Calculations with SevenNet-0 in SevenNet 0.13.0 give the maximum zone-centre phonon frequency without LO shift, volume per atom and minimum optical phonon frequency for each of the 19 crystals of space group Fm-3m in the table.

| crystal | max. phonon at Γ, no LO shift (cm⁻¹) | volume per atom (Å³) | min. optical phonon at Γ (cm⁻¹) |
|---|---|---|---|
| Mg2OsH6 | 2499.0 | 8.3 | 128.9 |
| Sc2TiAlO6 | 877.7 | 10.5 | -322.7 |
| Fe3Si | 337.7 | 11.0 | 179.7 |
| K2NbVO6 | 803.5 | 12.4 | -310.0 |
| V3Fe | 182.7 | 12.4 | 74.7 |
| Ce2ZrNiO6 | 826.1 | 13.3 | -294.8 |
| CuWPb2O6 | 793.0 | 13.3 | -161.8 |
| Ce2ZrZnO6 | 800.3 | 13.5 | -291.7 |
| Sr2CrPbO6 | 603.5 | 13.6 | -177.7 |
| ZrTiPb2O6 | 787.1 | 13.7 | -147.5 |
| ZrNbPb2O6 | 747.1 | 14.4 | -101.4 |
| CaMoPb2O6 | 792.2 | 14.8 | -194.8 |
| CoPt7 | 139.7 | 15.3 | 42.4 |
| KVAg2F6 | 526.6 | 16.6 | -127.6 |
| K2TeBrF6 | 415.1 | 23.7 | -101.9 |
| Ca2SbPSe6 | 253.5 | 27.0 | -148.0 |
| Cs2LiInBr6 | 170.3 | 34.1 | 15.1 |
| Cs2InAuBr6 | 137.8 | 35.1 | -69.0 |
| K3LaI6 | 128.1 | 54.5 | -31.5 |

On the whole, the maximum zone-centre phonon frequency without LO shift and the volume per atom move in opposite directions: where the maximum zone-centre phonon frequency without LO shift is higher, the volume per atom is mostly smaller. The trend does not hold for CaMoPb2O6 and V3Fe. Although CaMoPb2O6 has the higher maximum zone-centre phonon frequency without LO shift, 792.2 cm⁻¹ compared with 182.7 cm⁻¹, its volume per atom of 14.8 Å³ is larger than that of V3Fe, 12.4 Å³. Ce2ZrZnO6 and Fe3Si also go against the tendency. The maximum zone-centre phonon frequency without LO shift of Ce2ZrZnO6 is higher, 800.3 cm⁻¹ compared with 337.7 cm⁻¹, but its volume per atom is larger, with 13.5 Å³ against 11.0 Å³ for Fe3Si. With 54.5 Å³, the volume per atom of K3LaI6 is the largest in the table. The volume per atom of Mg2OsH6, 8.3 Å³, is the smallest. Although CoPt7 and Cs2InAuBr6 are nearly equal in maximum zone-centre phonon frequency without LO shift, 139.7 cm⁻¹ against 137.8 cm⁻¹, they differ clearly in volume per atom, 15.3 Å³ against 35.1 Å³. Negative entries in the phonon table are the way imaginary frequencies are written. Where one appears, the structure is not stable as given.